**Computed density and formation energy of crystals of space group P4/mmm that contain silver**

Calculations with r2SCAN in the unnamed code yield the density and formation energy for 9 crystals of space group P4/mmm that contain silver. These values make up the table.

| crystal | density (g/cm³) | formation energy (eV/atom) |
|---|---|---|
| Cu5Ag | 9.46 | 0.06 |
| Li2MgAg | 3.43 | -0.12 |
| InAg6Sn | 9.82 | 0.01 |
| Al5AgWMo | 7.10 | -0.10 |
| InNiCuAg | 9.66 | 0.05 |
| Co2AgW | 13.10 | 0.65 |
| Cs2AgPBr6 | 4.60 | -1.16 |
| Cu2AgIr | 13.16 | 0.17 |
| InCu2Ag | 9.48 | 0.04 |

Crystals with a higher formation energy tend to have a higher density as well. The tendency does not hold for Cu5Ag and InAg6Sn. Although the formation energy is higher for Cu5Ag, at 0.06 eV/atom compared with 0.01 eV/atom, its density of 9.46 g/cm³ is lower than the 9.82 g/cm³ of InAg6Sn. Among these crystals, Co2AgW reaches the highest formation energy. The crystal with the lowest formation energy is Cs2AgPBr6.